**Comparing formation energy, elastic constant C33 and elastic constant C11 in crystals that contain phosphorus**

We calculated the formation energy, elastic constant C33 and elastic constant C11 of 6 crystals that contain phosphorus with r2SCAN, using VASP 6.6.1. The results are shown in the table below.

```
crystal,structure,formation energy (eV/atom),C33 (GPa),C11 (GPa)
Ga3AsP2,I-4m2,-0.49,132.63,167.4
In2BAsP2,I-4m2,-0.01,150.22,134.6
AlCdPS,R3m,-0.78,148.98,123.1
CdGeP2,I-42d,-0.16,100.56,113.4
InCdPS,R3m,-0.57,113.69,106.9
GaIn2Sb2P,I-4m2,-0.24,83.11,98.5
```

The formation energy spans a range from -0.78 eV/atom for AlCdPS up to -0.01 eV/atom for In2BAsP2. These are the lowest and highest values in the table. The elastic constant C11 and the formation energy show no clear connection in these results.